Listed are 12 crystals of two elements with their volume per atom and density of states near the Fermi level, as calculated with AM05 in SIESTA 5.4.2.

| crystal | structure | volume per atom (Å³) | DOS within 0.2 eV of the Fermi level (states/eV per atom) |
|---|---|---|---|
| TiCo | WC type | 12.97 | 1.4 |
| Ru3Si2 | P-6m2 | 14.51 | 1.0 |
| AgRe | Cmmm | 15.58 | 0.8 |
| VH | rock salt | 7.45 | 0.8 |
| AgW | Cmmm | 16.15 | 0.7 |
| Ti2S | P6_3/mmc | 15.58 | 0.7 |
| Zr2Ag | I4/mmm | 20.61 | 0.6 |
| Hf2S | P6_3/mmc | 18.83 | 0.5 |
| AlCu2 | P4/nmm | 13.20 | 0.4 |
| Li2Au | I4/mcm | 17.46 | 0.3 |
| Au5Sn | R32 | 17.77 | 0.3 |
| SnS | WC type | 24.02 | 0.2 |

Volume per atom and density of states near the Fermi level tend to move in opposite directions, a larger volume per atom mostly going with a lower density of states near the Fermi level. Although the volume per atom of AgW is larger than that of AlCu2 (16.15 Å³ against 13.20 Å³), its density of states near the Fermi level is higher (0.7 states/eV per atom against 0.4 states/eV per atom).

The comparison of Zr2Ag with Li2Au also runs counter to the tendency. The volume per atom of Zr2Ag is larger (20.61 Å³ against 17.46 Å³), while its density of states near the Fermi level (0.6 states/eV per atom) is higher than that of Li2Au (0.3 states/eV per atom). Among these crystals the volume per atom is largest for SnS (24.02 Å³) and smallest for VH (7.45 Å³).